This table lists 10 films that contain oxygen with their ionisation energy, minimum direct gap and electron affinity. All values were calculated with PBEsol in CP2K 2026.2. The geometries come from an earlier relaxation with r2SCAN.

| crystal | crystal structure | film | ionisation energy (eV) | minimum direct gap (eV) | electron affinity (eV) |
|---|---|---|---|---|---|
| HfGeO4(010) | Cmmm | 13.3 Å | 7.3 | 1.42 | 5.9 |
| NbVO5(010) | Cm | 5.5 Å | 6.8 | 1.94 | 4.9 |
| SiO2(001) | C2/c | 13.7 Å | 6.8 | 1.99 | 4.8 |
| LiNbO3(11-20) | R3c | 10.3 Å | 7.1 | 3.17 | 3.9 |
| NbAlO4(001) | C2/m | 6.2 Å | 6.9 | 3.63 | 3.3 |
| MgHf2O5(001) | Cmcm | 5.2 Å | 5.5 | 3.63 | 2.2 |
| BaO2(001) | I4/mmm | 6.8 Å | 4.4 | 2.34 | 2.1 |
| HfO2(001) | P4_2/mnm | 8.0 Å | 5.2 | 3.38 | 1.9 |
| Hf2N2O(001) | C2/c | 9.6 Å | 2.6 | 1.04 | 1.8 |
| KClO3(010) | P2_1/m | 11.2 Å | 6.7 | 5.12 | 1.6 |

At the top end of the ionisation energy range stands HfGeO4(010) with 7.3 eV. The bottom end is Hf2N2O(001) with 2.6 eV. On the whole, electron affinity follows ionisation energy: where the ionisation energy is higher, the electron affinity tends to be larger. Not every pair follows this. KClO3(010) has a higher ionisation energy than BaO2(001), 6.7 eV against 4.4 eV, yet its electron affinity is smaller: 1.6 eV against 2.1 eV. Similar ionisation energy (6.8 eV for SiO2(001), 6.7 eV for KClO3(010)) goes here with a clearly different electron affinity (4.8 eV and 1.6 eV). For the crystals that contain niobium, 3 in number, the mean ionisation energy is 6.9 eV. The rest come to 5.5 eV.